Listed below are 6 crystals that contain sodium with their elastic constant C13, elastic constant C12 and mean nearest-neighbour distance. The values were calculated in VASP at the PBE level.

\begin{tabular}{lrrrr}
\hline
crystal & structure & C13 (GPa) & C12 (GPa) & mean nearest-neighbour distance (Å) \\
\hline
NaLaTi2O6 & P4/mmm & 119.77 & 87.5 & 2.10 \\
NaNbO3 & P4/mbm & 62.31 & 67.5 & 2.10 \\
NaInF4 & R-3m & 35.90 & 63.2 & 2.21 \\
Na6IBrO2 & P4/mmm & 16.58 & 17.0 & 2.52 \\
NaAsSeS & R3m & 24.53 & 28.0 & 2.71 \\
NaMgSb & P4/nmm & 14.79 & 6.0 & 3.01 \\
\hline
\end{tabular}

In most cases, a larger mean nearest-neighbour distance went with a lower elastic constant C13. One counterexample was NaAsSeS, whose mean nearest-neighbour distance of 2.71 Å was larger than that of Na6IBrO2, at 2.52 Å. Its elastic constant C13, 24.53 GPa, was nevertheless higher than the 16.58 GPa found for Na6IBrO2.